Density of states near the Fermi level and change in volume per atom of point defects in crystals that contain nickel

Below are 10 point defects in crystals that contain nickel with their density of states near the Fermi level and change in volume per atom. We computed them with r2SCAN, using the unnamed plane-wave code.

| crystal | crystal structure | defect | DOS within 0.4 eV of the Fermi level (states/eV per atom) | change in volume (%) |
|---|---|---|---|---|
| La3Ni2O6 | I4/mmm | F-doped, cell of 33 atoms | 0.15 | 0.36 |
| Ni2Si3 | P6_3/mmc | Co-doped, cell of 30 atoms | 0.28 | -0.19 |
| In2NiAu | C2/m | 16.7% Pt | 0.38 | 1.46 |
| NiSi | P2_13 | 6.25% Al | 0.39 | 2.55 |
| AlNi | CsCl type | 3.12% Ga | 0.46 | 0.08 |
| Ti2NiPtSi2 | Pmn2_1 | Ag-doped, cell of 24 atoms | 0.50 | 0.73 |
| ThNi2Ge2 | I4/mmm | 10% Sb, +0.75% biaxial strain in the (001) plane | 0.55 | 1.36 |
| Fe3CoNi4Pd4 | Pmm2 | 16.7% Mn | 0.58 | 0.54 |
| FeNi | C2 | 16.7% Co | 0.70 | -0.94 |
| Ni3Pt | Cu3Au type | 25% Ag | 1.13 | 0.44 |

The change in volume per atom is largest for NiSi with 6.25% Al, with 2.55 %, and smallest for FeNi with 16.7% Co, with -0.94 %. Sorted by density of states near the Fermi level, the crystals show no clear pattern in change in volume per atom.